Below are layer spacing, minimum direct gap and energy above the bulk for 9 sheets that contain tungsten. These are calculated values, obtained with r2SCAN+rVV10 in VASP 6.6.1.

```
crystal,form,layer spacing (Å),minimum direct gap (eV),energy above the bulk (J/m²)
W2Te3S,2 layers,7.1965,1.1,0.333
WMoTe3Se,2 layers,7.1414,1.2,0.352
WSe2,3 layers,6.6025,1.6,0.368
WMoSe4,2 layers,6.5846,1.5,0.371
WTe2,3 layers,7.1289,1.1,0.378
WS2,2 layers,6.2727,2.0,0.387
WMoSe2S2,2 layers,6.4327,1.0,0.410
W2TeS3,2 layers,6.6669,0.9,0.420
WSeS,3 layers,6.4238,0.6,0.436
```

The largest layer spacing is found for W2Te3S, with 7.1965 Å. The smallest is found for WS2, with 6.2727 Å. In most cases, the crystal with the larger layer spacing has the lower energy above the bulk. WTe2 and WSe2 go against this tendency. WTe2 has the larger layer spacing of the two (7.1289 Å against 6.6025 Å). Yet its energy above the bulk is higher: 0.378 J/m² against 0.368 J/m². The 4 crystals that contain tellurium have a mean layer spacing of 7.0334 Å. The others have a mean of 6.4633 Å.